The table lists the volume per atom and elastic constant C44 of 7 crystals with the rock-salt structure, calculated with rigid-ion Morse in LAMMPS.

\begin{tabular}{lrr}
\hline
crystal & volume per atom (Å³) & C44 (GPa) \\
\hline
ZnO & 9.1 & 124 \\
NiO & 9.2 & 117 \\
CoO & 9.5 & 107 \\
MgO & 9.5 & 105 \\
CaO & 13.6 & 46 \\
SrO & 17.0 & 28 \\
BaO & 20.8 & 17 \\
\hline
\end{tabular}

Across the table, the volume per atom mostly decreased where the elastic constant C44 increased.